The values in the table were not taken from experiment but calculated with HSE06 in the unnamed plane-wave code: they gave the distance to the site's neighbours and maximum gap near the Fermi level of 10 cadmium-doped crystals.

| crystal | crystal structure | defect | mean distance to neighbours (Å) | max. gap near the Fermi level (eV) |
|---|---|---|---|---|
| La3Au3Bi4 | I-43d | Cd-doped, cell of 40 atoms | 3.12 | 0.660 |
| ZnTe | P6_422 | Cd-doped, cell of 24 atoms | 2.83 | 1.220 |
| InCuTe2 | I-42d | Cd-doped, cell of 32 atoms | 2.83 | 0.879 |
| GaCuTe2 | I-42d | Cd-doped, cell of 40 atoms | 2.79 | 1.265 |
| ZnGeSb2 | I-42d | Cd-doped, cell of 32 atoms | 2.77 | 0.418 |
| Sc2S3 | Fddd | Cd-doped, cell of 40 atoms | 2.69 | 2.020 |
| ZnS | P6_3mc | Cd-doped, cell of 48 atoms | 2.49 | 3.222 |
| ZnWO4 | P2/c | Cd-doped, cell of 24 atoms | 2.25 | 4.553 |
| ZnCN2 | I-42d | Cd-doped, cell of 48 atoms | 2.21 | 4.666 |
| SnO2 | Pbcn | Cd-doped, cell of 24 atoms | 2.16 | 1.600 |

Crystals with a larger distance to the site's neighbours mostly had a smaller maximum gap near the Fermi level, though the tendency was not strict. One exception was Cd-doped ZnTe. Its distance to the site's neighbours of 2.83 Å was larger than the 2.77 Å of Cd-doped ZnGeSb2, but its maximum gap near the Fermi level of 1.220 eV was larger than the 0.418 eV of Cd-doped ZnGeSb2. For the 3 entries that contain tellurium, the mean distance to the site's neighbours came to 2.82 Å, whereas the other entries gave 2.53 Å.